## Density, density of states near the Fermi level and mean nearest-neighbour distance of crystals that contain scandium

We look at the density, density of states near the Fermi level and mean nearest-neighbour distance of 7 crystals that contain scandium. The numbers are calculated, not measured. The method is MS2, and the program is VASP. Note the difference in origin: the mean atomic mass is set by the formula, while the other values are calculated.

| crystal | density (g/cm³) | mean atomic mass (u) | DOS within 0.2 eV of the Fermi level (states/eV per atom) | mean nearest-neighbour distance (Å) |
|---|---|---|---|---|
| ScH2 (fluorite) | 2.89 | 15.7 | 0.22 | 2.063 |
| ScAl (CsCl type) | 3.17 | 36.0 | 0.35 | 2.903 |
| Sc3SnC (Pm-3m) | 4.75 | 53.1 | 0.49 | 2.452 |
| ScAs (rock salt) | 4.87 | 59.9 | 0.12 | 2.734 |
| Y3ScO (Pm-3m) | 4.74 | 65.5 | 1.29 | 2.632 |
| Sc3PbC (Pm-3m) | 6.23 | 70.8 | 0.51 | 2.465 |
| ScHf (Cmmm) | 8.18 | 111.7 | 1.87 | 3.071 |

The range of the density of states near the Fermi level runs from 0.12 states/eV per atom for ScAs to 1.87 states/eV per atom for ScHf. The density of states near the Fermi level and the mean atomic mass tend to go together. A higher density of states near the Fermi level mostly comes with a higher mean atomic mass. An exception appears with ScAl and ScAs. Of the two, ScAl has the higher density of states near the Fermi level: 0.35 states/eV per atom versus 0.12 states/eV per atom. Its mean atomic mass, however, is lower: 36.0 u versus 59.9 u.